Point defects in crystals that contain titanium and their maximum gap near the Fermi level and maximum atomic spin moment

Below are 8 point defects in crystals that contain titanium with their maximum gap near the Fermi level and maximum atomic spin moment. The values come from calculations with LDA, run in the unnamed code.

```
crystal     crystal structure                                                                 defect  max. gap near the Fermi level (eV)  max. spin moment of an atom (μB)
Zr2HfTiO8                 I-4                                           Ti vacancy, cell of 47 atoms                                2.95                              0.46
ZrTiO4                  I-4m2      Sc-doped, −1% biaxial strain in the (001) plane, cell of 30 atoms                                2.71                              0.18
BaSrTiSnO6               Pmm2                                       H interstitial, cell of 31 atoms                                3.09                              0.28
Ba3TiO5                I4/mcm                            Ba vacancy (10-fold site), cell of 35 atoms                                3.34                              0.44
TiTl4SnF12              P-3m1                                             Pb-doped, cell of 36 atoms                                2.62                              0.13
BaTiO3                   Amm2  Ti vacancy, +2.4% biaxial strain in the (001) plane, cell of 29 atoms                                2.46                              0.34
Ti2NbVO8                   Cm                                             Pb-doped, cell of 36 atoms                                1.13                              1.06
Ba2ZrTiO6                P4mm                                           Ti vacancy, cell of 39 atoms                                2.73                              0.45
```

There is no clear link between the maximum gap near the Fermi level and the maximum atomic spin moment here. The maximum atomic spin moment is largest for Pb-doped Ti2NbVO8 (1.06 μB) and smallest for Pb-doped TiTl4SnF12 (0.13 μB).